## Density of states near the Fermi level, change in volume per atom and distance to the site's neighbours of point defects in crystals that contain niobium

Calculated values of density of states near the Fermi level, change in volume per atom and distance to the site's neighbours for 7 point defects in crystals that contain niobium follow. Method: r2SCAN, program: GPAW.

```
crystal  crystal structure    defect  DOS within 0.4 eV of the Fermi level (states/eV per atom)  change in volume (%)  mean distance to neighbours (Å)
TaNb7N8               Pmm2   14.3% V                                                       0.20                -2.137                            2.164
NbRh3           Cu3Au type  16.7% Pd                                                       0.62                 0.813                            2.751
Nb3MoN4              P-6m2     25% C                                                       0.33                 1.060                            2.179
NbVN2                P-6m2    25% Ta                                                       0.17                 0.039                            2.193
NbWCN                 Pmma    25% Mo                                                       0.23                -0.020                            2.216
TaNb3C4               C2/m     25% H                                                       0.31                -2.113                            2.257
NbC              rock salt    25% Si                                                       0.43                12.801                            2.330
```

Of all entries, NbRh3 with 16.7% Pd reaches the highest density of states near the Fermi level (0.62 states/eV per atom), while NbVN2 with 25% Ta has the lowest (0.17 states/eV per atom). Crystals with a larger distance to the site's neighbours mostly have a higher density of states near the Fermi level as well. The trend breaks for NbWCN with 25% Mo and Nb3MoN4 with 25% C. Although the distance to the site's neighbours of NbWCN with 25% Mo is larger, at 2.216 Å against 2.179 Å, its density of states near the Fermi level of 0.23 states/eV per atom is lower than the 0.33 states/eV per atom of Nb3MoN4 with 25% C. The 4 crystals that contain nitrogen have a mean density of states near the Fermi level of 0.23 states/eV per atom, the others one of 0.45 states/eV per atom.